**Worked example: maximum atomic spin moment and gap between filled and empty levels of point defects in crystals that contain oxygen**

We start from a table of 6 point defects in crystals that contain oxygen. The columns give the maximum atomic spin moment and gap between filled and empty levels, which were obtained from TASK calculations run in GPAW. A relaxation with PBE provided the crystal structures for these calculations.

```
crystal  crystal structure                                            defect  max. spin moment of an atom (μB)  gap between filled and empty levels (eV)
MgZnO2                  Cm   25% Li, −2% biaxial strain in the (10-10) plane                               0.2                                     0.000
BaZrO3                Cmmm  16.7% N, +0.8% biaxial strain in the (110) plane                               0.3                                     0.000
ZrO2              P4_2/nmc                                             25% N                               0.3                                     0.793
BaTiO3                 R3m                                           16.7% N                               0.4                                     0.000
CaRh2O4             spinel                                           12.5% F                               0.8                                     1.010
HfGeO4              I4_1/a                         V-doped, cell of 24 atoms                               1.2                                     0.922
```

In most rows, the maximum atomic spin moment is larger when the gap between filled and empty levels is larger. This is a tendency rather than a strict rule. An exception appears with ZrO2 with 25% N and BaTiO3 with 16.7% N. Although ZrO2 with 25% N has the larger gap between filled and empty levels (0.793 eV against 0.000 eV), its maximum atomic spin moment of 0.3 μB is smaller than the 0.4 μB of BaTiO3 with 16.7% N.